# Table of outward shift of the neighbours, gap between filled and empty levels, defect formation energy and maximum shift of a host atom for point defects in crystals that contain gallium

The table below lists the outward shift of the neighbours, gap between filled and empty levels, defect formation energy and maximum shift of a host atom of 6 point defects in crystals that contain gallium, all calculated with PBEsol in VASP 6.6.1.

```
crystal      crystal structure                                                       defect  mean outward shift of neighbours (Å)  gap between filled and empty levels (eV)  defect formation energy (eV)  max. shift of a host atom (Å)
Ga5InN6                     Cm                    N vacancy (site 1 of 6), cell of 35 atoms                                  -0.1                                     0.000                          2.29                           0.24
AlGaIn2O6                   R3            Ga-on-In antisite (site 1 of 2), cell of 40 atoms                                  -0.1                                     2.134                         -0.49                           0.16
Al3Ga2In3N8               P3m1            Al-on-Ga antisite (site 2 of 2), cell of 48 atoms                                   0.0                                     0.406                         -1.70                           0.05
GaAlAs2                     Cm                   As vacancy (site 6 of 8), cell of 31 atoms                                  -0.2                                     0.000                          3.35                           0.60
AlGaIn2N4                  I-4                                 Ga vacancy, cell of 31 atoms                                   0.2                                     0.198                          7.73                           0.24
AlGaIn2As4                Pmm2  In-on-As antisite (next to 2 Al and 2 Ga), cell of 32 atoms                                   0.1                                     0.000                          2.54                           0.21
```

Moving to entries with a larger maximum shift of a host atom, one usually finds that the gap between filled and empty levels is smaller. Compared with the In-on-As antisite in AlGaIn2As4, the Ga vacancy in AlGaIn2N4 has a larger maximum shift of a host atom (0.24 Å vs. 0.21 Å) and still a larger gap between filled and empty levels (0.198 eV vs. 0.000 eV), contrary to the trend.

Only neutral defects are considered here, and the atoms involved are exchanged with the pure elements.